I ran PET-OMAD-S calculations in UPET 0.3.1 for 11 crystals of space group Fm-3m that contain fluorine, and the table gives the resulting density and mean nearest-neighbour distance. The mean atomic mass was derived from the formula rather than from the runs.

| crystal | mean atomic mass (u) | density (g/cm³) | mean nearest-neighbour distance (Å) |
|---|---|---|---|
| NaPF6 | 21 | 2.29 | 1.71 |
| NaAsF6 | 26 | 2.57 | 1.85 |
| Na2LiScF6 | 21 | 2.84 | 2.14 |
| NaSbF6 | 32 | 2.86 | 1.96 |
| K2MgZnF6 | 28 | 3.59 | 2.17 |
| Rb2NiF6 | 38 | 3.81 | 2.06 |
| Cs2NiF6 | 49 | 4.20 | 2.09 |
| Cs2InTlF6 | 70 | 5.55 | 2.39 |
| Tl2SiF6 | 61 | 6.12 | 2.00 |
| SbF3 | 45 | 6.75 | 2.43 |
| Zr3PbO4F6 | 47 | 6.77 | 2.18 |

There was a general tendency for a higher density to go with a larger mean nearest-neighbour distance. This did not hold for Tl2SiF6 compared with K2MgZnF6. With a higher density of 6.12 g/cm³ against 3.59 g/cm³, Tl2SiF6 still had a smaller mean nearest-neighbour distance, 2.00 Å against 2.17 Å. Of all the crystals in the table, SbF3 came out with the largest mean nearest-neighbour distance, 2.43 Å, while NaPF6 came out with the smallest mean nearest-neighbour distance, 1.71 Å. With only one element replaced by the next one down its group, the mean nearest-neighbour distance went up each time (NaPF6 1.71 Å, NaAsF6 1.85 Å, NaSbF6 1.96 Å).